**Computed change in volume per atom and distance to the site's neighbours for point defects in crystals that contain selenium**

For 11 point defects in crystals that contain selenium, the table gives the change in volume per atom and distance to the site's neighbours as calculated with rev-vdW-DF2 in Quantum ESPRESSO 7.5.

| crystal | crystal structure | defect | change in volume (%) | mean distance to neighbours (Å) |
|---|---|---|---|---|
| TaWTe2Se2 | P3m1 | 25% N, +2% biaxial strain in the (0001) plane | -6.14 | 2.144 |
| TiPtSe2S2 | P3m1 | 12.5% Cl | -2.78 | 2.520 |
| Mo2Te3Se | P2_1/m | 8.33% As | -2.43 | 2.548 |
| PtSeS | P3m1 | 25% P | -1.81 | 2.398 |
| ZrTiSeS3 | P3m1 | Lu-doped, cell of 24 atoms | 0.00 | 2.607 |
| SnSe2 | CdI2 type | Hf-doped, −1% biaxial strain in the (0001) plane, cell of 27 atoms | 0.45 | 2.696 |
| TiWSe4 | P-6m2 | Nb-doped, cell of 24 atoms | 0.84 | 2.595 |
| Mo2TeSeS2 | P3m1 | Bi-doped, cell of 24 atoms | 1.06 | 2.860 |
| PdSe2 | Pa-3 | 12.5% Sb | 2.06 | 2.639 |
| Hf2PtSe4S2 | P3m1 | Bi-doped, cell of 36 atoms | 3.10 | 2.766 |
| GeSb2Se4 | R3m | 25% I | 5.98 | 3.436 |

As a tendency, a larger distance to the site's neighbours is found together with a larger change in volume per atom. Compared with TiPtSe2S2 with 12.5% Cl, PtSeS with 25% P has the larger change in volume per atom (-1.81 % against -2.78 %), yet its distance to the site's neighbours is smaller, at 2.398 Å against 2.520 Å. GeSb2Se4 with 25% I has the largest change in volume per atom in the table (5.98 %), and TaWTe2Se2 with 25% N has the smallest change in volume per atom (-6.14 %).